# Distance to the site's neighbours, gap between filled and empty levels and change in volume per atom across point defects in crystals that contain hafnium

So what we're looking at is distance to the site's neighbours, gap between filled and empty levels and change in volume per atom for 16 point defects in crystals that contain hafnium, all calculated with r2SCAN+D3(BJ)-ATM in the unnamed code.

| crystal | crystal structure | defect | mean distance to neighbours (Å) | gap between filled and empty levels (eV) | change in volume (%) |
|---|---|---|---|---|---|
| HfNb3O6 | R-3 | La-doped, cell of 40 atoms | 2.3389 | 0.157 | 2.741 |
| ThHf2O6 | P-31m | 16.7% N | 2.2553 | 1.465 | 2.126 |
| HfPtSi | Pnma | 25% Au | 2.5442 | 0.000 | 1.454 |
| HfTi2Pt4Sb4 | I-42m | Zr-doped, cell of 44 atoms | 2.7041 | 1.066 | 0.695 |
| Zr3Hf3N4O6 | Cm | C-doped, cell of 32 atoms | 2.1830 | 0.560 | 0.645 |
| Hf3TiO8 | P-43m | Nb-doped, cell of 48 atoms | 1.9675 | 0.000 | 0.518 |
| HfW2O8 | P-3m1 | Ta-doped, cell of 33 atoms | 1.8465 | 0.000 | 0.293 |
| HfS3 | P2_1/m | Zr-doped, cell of 48 atoms | 2.6376 | 1.451 | 0.175 |
| HfO2 | Pbca | 6.25% Zr | 2.1537 | 4.506 | 0.136 |
| ZrHf2S6 | P-3m1 | Cl-doped, cell of 36 atoms | 2.6763 | 0.000 | -0.155 |
| ZrHf2TiO8 | P-42m | Ta-doped, cell of 48 atoms | 2.1771 | 0.307 | -0.448 |
| HfTi3O8 | Immm | V-doped, cell of 36 atoms | 1.9472 | 0.434 | -0.471 |
| HfS2 | CdI2 type | 12.5% Cl | 2.6534 | 0.000 | -0.585 |
| ZrHf3Se3S5 | Cm | Sc-doped, cell of 24 atoms | 2.6096 | 0.000 | -1.323 |
| HfSiO4 | I4_1/amd | 25% V | 2.1198 | 1.136 | -2.582 |
| HfSnS4 | P-3m1 | 25% Al | 2.4527 | 0.000 | -3.157 |

So here the change in volume per atom doesn't follow the gap between filled and empty levels in any obvious way.